### Table of band gap and effective hole mass for crystals of three elements

The values below are band gap and effective hole mass of 11 crystals of three elements, computed with mBJ as implemented in VASP 6.6.1. These calculations start from structures relaxed with another method, PBEsol. The mean atomic mass requires no calculation beyond the formula itself.

```json
[
  {"crystal": "Na5Li3F8", "structure": "I4/mmm", "mean atomic mass (u)": 18, "band gap (eV)": 11.054, "hole mass (mₑ)": 4.292},
  {"crystal": "Sn2Sb2O7", "structure": "P2_1/c", "mean atomic mass (u)": 54, "band gap (eV)": 2.309, "hole mass (mₑ)": 3.028},
  {"crystal": "LiGaO2", "structure": "P4_12_12", "mean atomic mass (u)": 27, "band gap (eV)": 5.538, "hole mass (mₑ)": 2.056},
  {"crystal": "LiInO2", "structure": "P4_12_12", "mean atomic mass (u)": 38, "band gap (eV)": 3.616, "hole mass (mₑ)": 1.797},
  {"crystal": "LuAlO3", "structure": "P-3m1", "mean atomic mass (u)": 50, "band gap (eV)": 4.926, "hole mass (mₑ)": 1.661},
  {"crystal": "PbPS3", "structure": "P2_1/c", "mean atomic mass (u)": 67, "band gap (eV)": 2.951, "hole mass (mₑ)": 1.015},
  {"crystal": "MgZn3Se4", "structure": "Pm", "mean atomic mass (u)": 67, "band gap (eV)": 3.022, "hole mass (mₑ)": 0.503},
  {"crystal": "GaAlP2", "structure": "P3m1", "mean atomic mass (u)": 40, "band gap (eV)": 2.353, "hole mass (mₑ)": 0.397},
  {"crystal": "AlInP2", "structure": "P3m1", "mean atomic mass (u)": 51, "band gap (eV)": 2.206, "hole mass (mₑ)": 0.388},
  {"crystal": "Al3As2P", "structure": "Cm", "mean atomic mass (u)": 44, "band gap (eV)": 2.159, "hole mass (mₑ)": 0.343},
  {"crystal": "AlGa2P3", "structure": "I-4m2", "mean atomic mass (u)": 43, "band gap (eV)": 2.422, "hole mass (mₑ)": 0.330}
]
```

Of all entries, Na5Li3F8 has the largest band gap, 11.054 eV, and Al3As2P the smallest, 2.159 eV. Most crystals with a larger band gap also show a larger effective hole mass, although the pattern is not strict. Against this tendency, MgZn3Se4 combines a larger band gap than Sn2Sb2O7 (3.022 eV against 2.309 eV) with an effective hole mass that is smaller (0.503 mₑ against 3.028 mₑ). A mean band gap of 6.736 eV holds for the 3 crystals that contain lithium, and a mean of 2.793 eV for all others. Almost the same band gap (2.309 eV for Sn2Sb2O7, 2.353 eV for GaAlP2) goes with a clearly different effective hole mass (3.028 mₑ against 0.397 mₑ).